Below are 12 films that contain oxygen. For each, the mean nearest-neighbour distance and surface energy were calculated with MACE-MPA-0+D3(BJ), using MACE.

| crystal | crystal structure | film | mean nearest-neighbour distance (Å) | surface energy (J/m²) |
|---|---|---|---|---|
| Li2ZrO3(010) | C2/c | 13.6 Å | 2.041 | 2.538 |
| MgO(11-20) | wurtzite | 6.6 Å | 1.936 | 1.718 |
| MgZnO2(010) | Cm | 6.6 Å | 1.927 | 1.465 |
| HfO2(100) | Pca2_1 | 7.8 Å | 2.004 | 1.457 |
| NbGaO4(100) | C2/m | 17.9 Å | 1.906 | 1.382 |
| Al2O3(001) | C2/m | 5.5 Å | 1.757 | 1.230 |
| ScInCu2O4(010) | C2/m | 6.5 Å | 1.897 | 1.213 |
| Li2TaSbO6(11-20) | R-3 | 5.2 Å | 1.925 | 1.212 |
| AlInCdO4(11-20) | R3m | 5.0 Å | 1.957 | 1.205 |
| Mg2Pt3O8(0001) | R-3m | 9.7 Å | 2.027 | 0.977 |
| LaTaO4(010) | Cmc2_1 | 7.5 Å | 2.033 | 0.963 |
| SrSO3(010) | P2_1/m | 5.3 Å | 1.736 | 0.728 |

For these crystals, the surface energy and the mean nearest-neighbour distance appear to be unrelated. Of all entries, Li2ZrO3(010) has the highest surface energy (2.538 J/m²). At the other end stands SrSO3(010), with 0.728 J/m².